For 17 films with (110) faces, electron affinity and minimum direct gap were calculated with WC in GPAW 26.7.0 and are tabulated below. Prior to these runs, each structure was relaxed with PBE.

| crystal | crystal structure | film | electron affinity (eV) | minimum direct gap (eV) |
|---|---|---|---|---|
| PbS(110) | rock salt | 4.2 Å | 2.99 | 1.891 |
| K2BrCl(110) | P4/mmm | 13.1 Å | 1.51 | 4.601 |
| GaAs(110) | zinc blende | 4.1 Å | 3.62 | 1.841 |
| ZnTe(110) | zinc blende | 6.6 Å | 3.55 | 1.817 |
| ZnSe2(110) | Pa-3 | 9.0 Å | 4.36 | 0.884 |
| CdSe(110) | zinc blende | 13.2 Å | 4.67 | 1.065 |
| InSb(110) | zinc blende | 11.7 Å | 4.09 | 0.473 |
| ZrHfO4(110) | I4_1/a | 7.2 Å | 2.42 | 3.631 |
| GaP(110) | zinc blende | 9.7 Å | 4.31 | 1.642 |
| GaN(110) | zinc blende | 11.3 Å | 4.36 | 1.490 |
| Ga3B2N5(110) | – | 8 Å, B at the surface | 5.07 | 1.393 |
| SnS2(110) | Fd-3m | 7.9 Å | 5.11 | 0.909 |
| CaSO4(110) | F-43m | 9.1 Å | 2.44 | 4.204 |
| BP(110) | zinc blende | 9.6 Å | 4.92 | 1.480 |
| Al2Ga3N5(110) | – | 8 Å, Al at the surface | 3.93 | 1.888 |
| SiO2(110) | C222_1 | 13.2 Å | 4.90 | 1.630 |
| InAs(110) | zinc blende | 6.6 Å | 4.45 | 0.814 |

SnS2(110) shows the largest electron affinity here (5.11 eV), while K2BrCl(110) shows the smallest (1.51 eV). Where the electron affinity is larger, the minimum direct gap is usually smaller. Compared with InSb(110), BP(110) has a larger electron affinity (4.92 eV, 4.09 eV) and still a larger minimum direct gap (1.480 eV, 0.473 eV). Ga3B2N5(110) is another exception: its electron affinity is larger than that of InAs(110) (5.07 eV against 4.45 eV), yet its minimum direct gap is larger (1.393 eV against 0.814 eV).